## Maximum zone-centre phonon frequency without LO shift, static permittivity, lattice parameter a and band gap of crystals with the zinc-blende structure

In this exercise we look at 11 crystals with the zinc-blende structure. Their maximum zone-centre phonon frequency without LO shift, static permittivity, lattice parameter a and band gap were calculated with PBEsol, using the unnamed plane-wave code, and are listed in the table.

| crystal | max. phonon at Γ, no LO shift (cm⁻¹) | static relative permittivity | a (Å) | band gap (eV) |
|---|---|---|---|---|
| AlSb | 311 | 13 | 6.157 | 1.139 |
| BSb | 594 | 12 | 5.222 | 0.657 |
| AlAs | 353 | 12 | 5.675 | 1.344 |
| SiC | 786 | 10 | 4.357 | 1.243 |
| BAs | 690 | 10 | 4.768 | 1.079 |
| ZnS | 279 | 9 | 5.356 | 2.086 |
| AlN | 648 | 9 | 4.378 | 3.192 |
| BeTe | 470 | 9 | 5.605 | 1.836 |
| MgTe | 238 | 8 | 6.439 | 2.348 |
| BeSe | 509 | 8 | 5.129 | 2.466 |
| BN | 1046 | 7 | 3.606 | 4.298 |

In most cases, a crystal with a larger band gap has a lower static permittivity. Against this tendency, AlAs has a larger band gap than BAs (1.344 eV against 1.079 eV) and still a higher static permittivity (12 against 10). Looking at the band gap column, the largest value belongs to BN (4.298 eV) and the smallest to BSb (0.657 eV).